Calculations with PBE+D3(BJ) in CP2K gave density of states near the Fermi level and volume per atom for 10 crystals that contain arsenic. The table collects the results. Unlike the other columns, the mean atomic mass follows directly from the formula.

\begin{tabular}{lrrrr}
\hline
crystal & structure & DOS within 0.2 eV of the Fermi level (states/eV per atom) & volume per atom (Å³) & mean atomic mass (u) \\
\hline
Hg2AsI & P3m1 & 0.3 & 29.787 & 150.75 \\
Hg2AsBr & R-3m & 0.3 & 25.382 & 139.00 \\
Ga3In2Bi2As3 & R3m & 0.2 & 28.931 & 108.15 \\
InBBiAs & R3m & 0.1 & 24.784 & 102.38 \\
AlInAuAs3 & Cm & 0.5 & 25.164 & 93.92 \\
AlCuPbAs2 & Pmmm & 0.4 & 25.723 & 89.51 \\
CdSiAs2 & R3m & 0.3 & 24.930 & 72.58 \\
Cu2AsBr & P3m1 & 0.3 & 20.230 & 70.48 \\
AlIn3As2N2 & Pm & 0.1 & 19.202 & 68.66 \\
GaAlAs2 & R-3m & 0.5 & 18.583 & 61.64 \\
\hline
\end{tabular}

- Where the mean atomic mass is higher, the volume per atom is usually larger too.
- The tendency fails for InBBiAs and AlCuPbAs2. The mean atomic mass is 102.38 u for InBBiAs and 89.51 u for AlCuPbAs2. The volume per atom is 24.784 Å³ for InBBiAs and 25.723 Å³ for AlCuPbAs2, so that of InBBiAs is smaller.
- In the table, 4 crystals contain aluminium. Their mean volume per atom is 22.168 Å³, against 25.674 Å³ for the rest.

Not every crystal listed here is known to be makeable. Some exist only as calculated structures.